Computed volume per atom and formation energy of crystals of space group C2/m that contain sulfur

Calculated volume per atom and formation energy are given here for 10 crystals of space group C2/m that contain sulfur. The method is PBE+D3(BJ), and the program is VASP 6.6.1.

```
crystal    volume per atom (Å³)  formation energy (eV/atom)
Zr3Se2S4                  22.70                       -1.55
ScNbSe2S2                 22.10                       -1.20
NbS2Cl2                   21.19                       -1.16
ZrSnS4                    22.39                       -1.03
TiTaTe2S2                 22.37                       -0.89
HfSn3S8                   22.43                       -0.79
TiSn4S10                  21.77                       -0.67
WTeS                      21.05                       -0.49
Sb4Se3S3                  25.05                       -0.30
SbAsTe2S                  26.88                       -0.10
```

The volume per atom is largest for SbAsTe2S (26.88 Å³). It is smallest for WTeS (21.05 Å³). In this table the formation energy and the volume per atom show no clear relation.